Calculations with r2SCAN in the unnamed plane-wave code have given us the mean nearest-neighbour distance, band gap and ionisation energy of 7 films with (0001) faces, which are set out in the table below.

| crystal | crystal structure | film | mean nearest-neighbour distance (Å) | band gap (eV) | ionisation energy (eV) |
|---|---|---|---|---|---|
| GeO2(0001) | P3_221 | 19.0 Å | 1.7379 | 4.203 | 8.7 |
| SiO2(0001) | P3_221 | 12.7 Å | 1.5915 | 4.514 | 8.7 |
| SnO2(0001) | P3_221 | 8.4 Å | 1.9478 | 2.370 | 7.7 |
| Sc2O3(0001) | P-3m1 | 11.1 Å | 2.1081 | 4.359 | 7.3 |
| ScInO3(0001) | R-3 | 14.2 Å | 2.0632 | 3.494 | 6.4 |
| In2O3(0001) | R-3c | 4.8 Å | 2.0261 | 1.662 | 5.7 |
| GaInO3(0001) | R-3 | 4.7 Å | 1.9871 | 1.775 | 5.4 |

Looking across the table, the ionisation energy and the band gap mostly move together, so that a higher ionisation energy usually comes with a larger band gap. The comparison between GeO2(0001) and Sc2O3(0001) runs the other way. Although the ionisation energy of GeO2(0001) is higher, at 8.7 eV against 7.3 eV, its band gap is smaller, at 4.203 eV against 4.359 eV. Taking the mean ionisation energy separately, we obtain 5.8 eV for the 3 crystals that contain indium and 8.1 eV for all others.